# On the Young's modulus and effective hole mass of crystals of space group P3m1

Below are Young's modulus and effective hole mass of 11 crystals of space group P3m1, all computed with PBE+D3(BJ) using Quantum ESPRESSO 7.5.

```
crystal,Young's modulus (GPa),hole mass (mₑ)
Pb2I3Br,17,1.08
Sn2I3Br,18,1.06
Ca2BrCl3,24,1.42
Mg2IBr3,28,0.58
Zn2BrCl3,30,0.81
Mg2BrCl3,32,0.86
Sb2Te2ICl,35,0.56
In4SeS3,40,0.22
AlGaSeS,50,0.41
Al4SeS3,51,0.56
SnSeS,54,0.70
```

With 1.42 mₑ, Ca2BrCl3 tops the table in effective hole mass. At the bottom is In4SeS3, with 0.22 mₑ. Where the Young's modulus is higher, the effective hole mass is usually smaller.

This does not hold for SnSeS and In4SeS3. Although SnSeS has the higher Young's modulus (54 GPa against 40 GPa), its effective hole mass of 0.70 mₑ is larger than the 0.22 mₑ of In4SeS3. In a further exception, the Young's modulus of Mg2BrCl3 is higher than that of Mg2IBr3, 32 GPa against 28 GPa, while its effective hole mass is larger, 0.86 mₑ against 0.58 mₑ. For the 6 entries that contain bromine, the mean effective hole mass comes to 0.97 mₑ, compared with 0.49 mₑ for the rest.